For 8 crystals that contain nitrogen, formation energy, density and volume per atom were computed at the PBEsol level using VASP and are summarized in the table. The mean atomic masses listed are formula-based values, not calculation results.

\begin{tabular}{lrrrrr}
\hline
crystal & structure & formation energy (eV/atom) & density (g/cm³) & volume per atom (Å³) & mean atomic mass (u) \\
\hline
HfTa3CN3 & Amm2 & -1.23 & 14.825 & 10.86 & 97 \\
Hf2N2O & P2/c & -2.30 & 10.882 & 12.24 & 80 \\
WMoN2 & Cc & -0.53 & 12.859 & 9.94 & 77 \\
Ca2AuN & Cmcm & -0.84 & 6.303 & 19.17 & 73 \\
Sn2SN2 & Immm & 0.07 & 5.868 & 16.84 & 59 \\
GaIn2N3 & Cc & -0.20 & 6.754 & 13.99 & 57 \\
Al8SbAs4PN2 & Fmm2 & -0.42 & 3.775 & 19.15 & 44 \\
NaCa6LiN2 & P-6m2 & -0.49 & 1.766 & 28.05 & 30 \\
\hline
\end{tabular}

The largest volume per atom is found for NaCa6LiN2, the smallest volume per atom for WMoN2. In most cases the volume per atom is smaller where the density is higher.

HfTa3CN3 deviates from this trend: its density (14.825 g/cm³) exceeds that of WMoN2 (12.859 g/cm³), yet its volume per atom (10.86 Å³) is larger than that of WMoN2 (9.94 Å³). Although HfTa3CN3 has the larger volume per atom, it is denser than WMoN2 because its atoms are heavier on average (97 u against 77 u). Density being the mean atomic mass over the volume per atom, the mass difference outweighs the volume difference.